# Crystals of space group P6/mmm: volume per atom and formation energy

Below are the volume per atom and formation energy of 13 crystals of space group P6/mmm, all calculated in GPAW at the PBEsol level.

<table>
<tr><th>crystal</th><th>volume per atom (Å³)</th><th>formation energy (eV/atom)</th></tr>
<tr><td>NbCo6Ge6</td><td>12.58</td><td>−0.3298</td></tr>
<tr><td>MgCo6Ge6</td><td>12.73</td><td>−0.3106</td></tr>
<tr><td>NiGe</td><td>13.80</td><td>−0.2824</td></tr>
<tr><td>NaLaCu10</td><td>14.72</td><td>−0.0174</td></tr>
<tr><td>ZrPt6Si6</td><td>15.38</td><td>−0.4803</td></tr>
<tr><td>YAl3Ni2</td><td>15.53</td><td>−0.6710</td></tr>
<tr><td>La2Al3Ga3Pt4</td><td>18.26</td><td>−0.9126</td></tr>
<tr><td>LaPt5</td><td>18.30</td><td>−0.7183</td></tr>
<tr><td>LaPd2Ge3</td><td>18.55</td><td>−0.6378</td></tr>
<tr><td>YAl3Ag2</td><td>18.66</td><td>−0.3314</td></tr>
<tr><td>Sc2Hf2Al3</td><td>19.28</td><td>−0.3585</td></tr>
<tr><td>Na3N</td><td>20.01</td><td>0.2550</td></tr>
<tr><td>CaLi5</td><td>24.36</td><td>0.0240</td></tr>
</table>

Of all entries, CaLi5 has the largest volume per atom, at 24.36 Å³, while NbCo6Ge6 has the smallest, at 12.58 Å³. These data show no clear trend of formation energy with volume per atom. Mean volume per atom: 14.42 Å³ for the 4 crystals that contain germanium, 18.28 Å³ for the rest.